## Computed values for crystals of space group P2_1/c: lattice parameter b and formation energy

Below are the lattice parameter b and formation energy of 11 crystals of space group P2_1/c. All values come from calculations with LDA in SIESTA 5.4.2.

```
crystal    b (Å)  formation energy (eV/atom)
TaMoO4     4.965                     −2.6321
PdPtTe4    6.593                     −0.2463
TaIrO4     4.888                     −2.2927
CdP4       5.095                     −0.0599
ZnCdSe2O6  5.948                     −1.2686
ZnNiS4     5.672                     −0.5750
ZrHfO4     4.793                     −3.9185
MnIrS4     5.471                     −0.8763
HfNbO4     4.761                     −3.4252
Sn3O4      4.851                     −1.7212
IrRuSe4    5.969                     −0.3389
```

On the whole, the formation energy and the lattice parameter b rise together: where the formation energy is higher, the lattice parameter b is mostly larger too. An exception can be seen in CdP4 and ZnCdSe2O6. With a formation energy of −0.0599 eV/atom against −1.2686 eV/atom, CdP4 has the higher formation energy, and still its lattice parameter b is smaller: 5.095 Å against 5.948 Å for ZnCdSe2O6. Of the crystals in the table, CdP4 has the highest formation energy (−0.0599 eV/atom) and ZrHfO4 has the lowest formation energy (−3.9185 eV/atom). A mean formation energy of −2.5431 eV/atom is found for the 6 crystals that contain oxygen, against −0.4193 eV/atom for the remaining ones.